Given below: Fermi velocity, mean nearest-neighbour distance and formation energy of 12 crystals of space group F-43m. All values were calculated with LDA, using GPAW 26.7.0.

| crystal | mean Fermi velocity (×10⁵ m/s) | mean nearest-neighbour distance (Å) | formation energy (eV/atom) |
|---|---|---|---|
| TiInFeCo | 2.3 | 2.558 | -0.30 |
| TiAgRhRu | 2.3 | 2.647 | -0.08 |
| TiAlIrW | 3.4 | 2.643 | -0.35 |
| TaMnAlNi | 3.0 | 2.541 | -0.33 |
| MnCoRhGe | 4.4 | 2.512 | -0.21 |
| LiInAuSn | 8.8 | 2.926 | -0.26 |
| Li2AgSn | 10.5 | 2.768 | -0.43 |
| TaAlCuPt | 4.8 | 2.658 | -0.40 |
| Li2InPd | 9.0 | 2.698 | -0.53 |
| Cd2AgSn | 10.5 | 2.985 | 0.14 |
| LiMgRhSn | 7.9 | 2.721 | -0.57 |
| HfInFeCo | 2.4 | 2.631 | -0.30 |

Mean nearest-neighbour distance: maximum 2.985 Å (Cd2AgSn), minimum 2.512 Å (MnCoRhGe). Crystals with a higher Fermi velocity mostly have a larger mean nearest-neighbour distance as well. Counterexample: MnCoRhGe and TiAgRhRu. Fermi velocity: 4.4 ×10⁵ m/s and 2.3 ×10⁵ m/s. Mean nearest-neighbour distance: 2.512 Å and 2.647 Å. So MnCoRhGe has the higher Fermi velocity and yet the smaller mean nearest-neighbour distance.